Crystals of space group F-43m that contain chlorine: calculated lattice parameters a

For 12 crystals of space group F-43m that contain chlorine, the lattice parameters a were computed with PBEsol. The program used was Quantum ESPRESSO. The table summarises the results. The column of mean atomic masses requires no calculation of this kind, since it is determined by the formula alone.

| crystal | a (Å) | mean atomic mass (u) |
|---|---|---|
| CsRbScTlCl6 | 10.91 | 68.04 |
| CsRbNaYCl6 | 10.62 | 54.30 |
| CsNaYTlCl6 | 10.55 | 66.19 |
| CsRbSnCl6 | 10.23 | 61.09 |
| CsRbPdCl6 | 10.02 | 59.72 |
| RbKInCuCl6 | 9.97 | 51.56 |
| RbKPtCl6 | 9.79 | 59.15 |
| KNaWCl6 | 9.58 | 50.96 |
| KAgWCl6 | 9.49 | 60.39 |
| InBSCl4 | 8.70 | 42.78 |
| Li6PClO5 | 8.21 | 14.47 |
| BaNaSrClO6 | 7.89 | 37.94 |

When we compare mean atomic mass and lattice parameter a, we find that the two tend to rise together: a higher mean atomic mass mostly goes with a larger lattice parameter a. The tendency does not hold for every pair. Compare KAgWCl6 and CsRbNaYCl6: KAgWCl6 has the higher mean atomic mass (60.39 u against 54.30 u), while its lattice parameter a is smaller (9.49 Å against 10.62 Å). Of the crystals in the table, CsRbScTlCl6 has the largest lattice parameter a, 10.91 Å, and BaNaSrClO6 has the smallest, 7.89 Å.